**Films that contain carbon: density of states near the Fermi level, work function and surface energy**

The following table contains calculated values of density of states near the Fermi level, work function and surface energy for 11 films that contain carbon. The calculations were carried out in the unnamed plane-wave code with PBEsol.

| crystal | crystal structure | film | DOS within 0.2 eV of the Fermi level (states/eV per atom) | work function (eV) | surface energy (J/m²) |
|---|---|---|---|---|---|
| GeSn3C2(11-20) | P3m1 | 5.7 Å | 0.338 | 4.299 | 0.505 |
| TiTaCN(11-20) | R3m | 9.2 Å | 0.344 | 3.683 | 3.210 |
| LaC2(001) | I4/mmm | 16.3 Å | 0.371 | 4.202 | 0.929 |
| TiTaC2(11-20) | R-3m | 9.3 Å | 0.373 | 4.066 | 3.919 |
| Ti3NbCN3(11-20) | R3m | 4.5 Å | 0.501 | 3.575 | 3.190 |
| Zr2InC(10-10) | P6_3/mmc | 14.4 Å | 0.537 | 3.497 | 2.393 |
| WMo3C4(100) | Imm2 | 5.8 Å | 0.563 | 4.421 | 3.846 |
| TiWPC(11-20) | R3m | 9.4 Å | 0.638 | 4.390 | 2.411 |
| Nb2V2CN3(100) | Imm2 | 5.7 Å | 0.722 | 4.075 | 3.125 |
| Hf6Al2CN(110) | C2/m | 9.5 Å | 0.860 | 3.426 | 2.529 |
| VMoC(100) | I-4m2 | 8.3 Å | 0.914 | 4.357 | 2.479 |

The lowest density of states near the Fermi level in this set, 0.338 states/eV per atom, belongs to GeSn3C2(11-20), and the highest density of states near the Fermi level, 0.914 states/eV per atom, belongs to VMoC(100). If the density of states near the Fermi level and the surface energy of the crystals are compared, no clear pattern is found. LaC2(001) and TiTaC2(11-20) have nearly the same density of states near the Fermi level, 0.371 states/eV per atom and 0.373 states/eV per atom, but clearly different values of surface energy: 0.929 J/m² for LaC2(001) and 3.919 J/m² for TiTaC2(11-20).